# Computed values for crystals of space group P6_3/m: formation energy and density

Using UPET with PET-OMAD-S, the formation energy and density were calculated for 8 crystals of space group P6_3/m, and the results are gathered in the table.

```
crystal,formation energy (eV/atom),density (g/cm³)
Si3As4,0.2107,3.7
Nb3Te4,-0.4823,7.4
Si3Sb4,0.3884,4.3
Si3N4,-1.2532,3.2
InMo3S3,-0.5619,6.2
BaMo3Se3,-0.8645,7.2
TlMo3Te3,-0.2509,8.3
Si3P4,0.0645,2.3
```

No obvious connection between the density and the formation energy emerges from these values.